# Crystals that contain phosphorus, calculated band gap and bulk modulus

Below are band gap and bulk modulus of 17 crystals that contain phosphorus. We calculated them with the unnamed plane-wave code at the r2SCAN level.

| crystal | structure | band gap (eV) | bulk modulus (GPa) |
|---|---|---|---|
| AlInAsP | P3m1 | 1.3 | 71.18 |
| TaPO5 | P4/nmm | 4.4 | 146.08 |
| CdAsP | I2_12_12_1 | 0.8 | 47.62 |
| In4SbAsP2 | Amm2 | 0.0 | 57.03 |
| CdP2 | I4_122 | 1.0 | 52.88 |
| In2PN | P-4m2 | 0.0 | 94.01 |
| In4SbAsP2 | Pm | 0.0 | 57.05 |
| In4PN3 | P-43m | 0.0 | 113.24 |
| CdP4 | P2_1/c | 0.6 | 64.14 |
| Na3P | ReO3 type | 0.6 | 14.43 |
| AlInP2 | I-42d | 2.0 | 79.26 |
| Sc2AsPO8 | I-4m2 | 5.0 | 165.63 |
| Sn2AsP | P4/mmm | 0.0 | 77.29 |
| ZnCdSn2As2P2 | P1 | 0.5 | 63.54 |
| ThPTe | P4/nmm | 0.0 | 79.67 |
| ZnSiP2 | P-4m2 | 1.0 | 94.60 |
| ZnP4 | P2_1/c | 0.3 | 66.77 |

The bulk modulus does not follow the band gap in any obvious way. The bulk modulus ranges from 14.43 GPa for Na3P to 165.63 GPa for Sc2AsPO8.